### A look at crystals that contain silicon through their formation energy and mean nearest-neighbour distance

For 16 crystals that contain silicon, we calculated the formation energy and mean nearest-neighbour distance with MACE-MPA-0, using MACE 0.3.16. The results are collected in the table that follows. Unlike the other columns, the mean atomic mass requires no calculation of the crystal. The formula alone fixes it.

```
crystal	structure	formation energy (eV/atom)	mean nearest-neighbour distance (Å)	mean atomic mass (u)
ZrSiO4	P-42_1m	-2.9792	1.851	31
HfSi3O8	C222	-2.8655	1.814	33
Zr2SiGeO8	C2	-2.7869	1.743	34
Hf2CoNi3Si4	C222	-0.7662	2.379	70
ZrNbSi2	Pm	-0.7513	2.543	60
Ir8Si7Ge	Cm	-0.6562	2.424	113
TiPtRu2Si4	Pm	-0.6144	2.432	70
SmHfSi	I4/mmm	-0.5923	2.933	119
Ta2Si	I4/mcm	-0.5742	2.610	130
Hf2NbNiSi4	Pm	-0.5671	2.471	78
YTaSiGe	Pmc2_1	-0.4762	2.625	93
CoNiSiGe	Pmn2_1	-0.4041	2.301	55
W2Si3Ge	Cm	-0.2482	2.612	87
GeSiC2	P3m1	0.0812	1.935	31
ZrSiC2	R3m	0.1395	1.980	36
Si2Ge3SnPbC	Pmm2	0.3120	2.240	76
```

Of all the crystals in the table, SmHfSi has the largest mean nearest-neighbour distance, at 2.933 Å, and Zr2SiGeO8 has the smallest, at 1.743 Å. The mean atomic mass and the mean nearest-neighbour distance are broadly linked, in that crystals with a higher mean atomic mass mostly show a larger mean nearest-neighbour distance. The tendency does not hold everywhere. Compared with ZrNbSi2, Ir8Si7Ge has a higher mean atomic mass (113 u against 60 u) but a smaller mean nearest-neighbour distance (2.424 Å against 2.543 Å).